Calculated defect formation energy and maximum shift of a host atom of oxygen interstitials in crystals that contain nitrogen

The table lists 8 oxygen interstitials in crystals that contain nitrogen with their defect formation energy and maximum shift of a host atom, all calculated with SevenNet-0 in SevenNet.

| crystal | crystal structure | defect | defect formation energy (eV) | max. shift of a host atom (Å) |
|---|---|---|---|---|
| TiN | rock salt | O interstitial, cell of 33 atoms | 1.13 | 0.31 |
| NbN | WC type | O interstitial, cell of 37 atoms | 0.76 | 0.20 |
| HfN | NiAs type | O interstitial, cell of 37 atoms | -1.28 | 0.29 |
| AlN | wurtzite | O interstitial, cell of 37 atoms | 1.45 | 0.52 |
| Zr3CN | R3c | O interstitial, cell of 31 atoms | -4.56 | 0.08 |
| TaNbN2 | P-6m2 | O interstitial, cell of 37 atoms | 0.35 | 0.20 |
| NaLiAsPN4 | I-4 | O interstitial, cell of 33 atoms | 0.75 | 0.52 |
| Si3Ge3N8 | R3 | O interstitial, cell of 29 atoms | 1.21 | 0.50 |

On the whole, the defect formation energy rises with the maximum shift of a host atom: where the maximum shift of a host atom is larger, the defect formation energy tends to be higher too. Compare the O interstitial in NaLiAsPN4 and the O interstitial in TiN: the maximum shift of a host atom is 0.52 Å for the O interstitial in NaLiAsPN4 and 0.31 Å for the O interstitial in TiN, while the defect formation energy is 0.75 eV and 1.13 eV. So here the larger maximum shift of a host atom goes with the lower defect formation energy. Each defect is neutral, and its energy assumes that atoms are exchanged with the pure elements.